For 10 crystals that contain nitrogen, the band gap, maximum zone-centre phonon frequency without LO shift and minimum optical phonon frequency were calculated with r2SCAN+D3(BJ)-ATM using the unnamed code, and the results are collected in the table.

| crystal | structure | band gap (eV) | max. phonon at Γ, no LO shift (cm⁻¹) | min. optical phonon at Γ (cm⁻¹) |
|---|---|---|---|---|
| La4Te3N2 | Pnnm | 0.97 | 494.3 | 30 |
| Al2InP2N | P3m1 | 0.00 | 548.1 | 65 |
| La4N2O3 | Pnnm | 2.10 | 590.4 | 26 |
| Sc4InN5 | C2/m | 1.10 | 615.3 | 135 |
| TaNbN2 | P-6m2 | 0.00 | 673.9 | 151 |
| CaAlNO | Pmc2_1 | 2.33 | 744.8 | 130 |
| Al5InN6 | P31m | 3.65 | 782.1 | 177 |
| Ge3Sn3N8 | Imm2 | 0.99 | 847.6 | 113 |
| CdCN2 | R-3m | 2.82 | 2049.2 | 199 |
| Ca2H3NO6 | P-62m | 3.35 | 3837.1 | 88 |

The 3 crystals that contain oxygen had a mean band gap of 2.59 eV, against 1.36 eV for the remaining crystals. On the whole, the band gap was larger where the maximum zone-centre phonon frequency without LO shift was higher, although the tendency was not strict. Comparing TaNbN2 with La4N2O3 went against the tendency: the maximum zone-centre phonon frequency without LO shift of TaNbN2 was higher (673.9 cm⁻¹ against 590.4 cm⁻¹), yet its band gap was smaller (0.00 eV against 2.10 eV).